### Results for crystals with the rock-salt structure: density and volume per atom

For 8 crystals with the rock-salt structure, the table lists density and volume per atom. These are calculated values, obtained with revTPSS in VASP. I worked out the mean atomic mass from each formula, so it isn't a product of the calculations.

```
crystal,density (g/cm³),mean atomic mass (u),volume per atom (Å³)
RbBr,3.19,82.7,42.992
AlN,4.08,20.5,8.339
GeSe,5.99,75.8,21.003
LaN,6.85,76.5,18.523
ZnO,6.88,40.7,9.826
CdTe,7.23,120.0,27.572
LaBi,8.05,173.9,35.892
CdO,8.06,64.2,13.231
```

The volume per atom ranges from 8.339 Å³ for AlN up to 42.992 Å³ for RbBr. If you compare two crystals, the one with the larger volume per atom usually has the higher mean atomic mass as well. RbBr goes against this: its volume per atom is larger than that of CdTe (42.992 Å³ against 27.572 Å³), yet its mean atomic mass is lower (82.7 u against 120.0 u).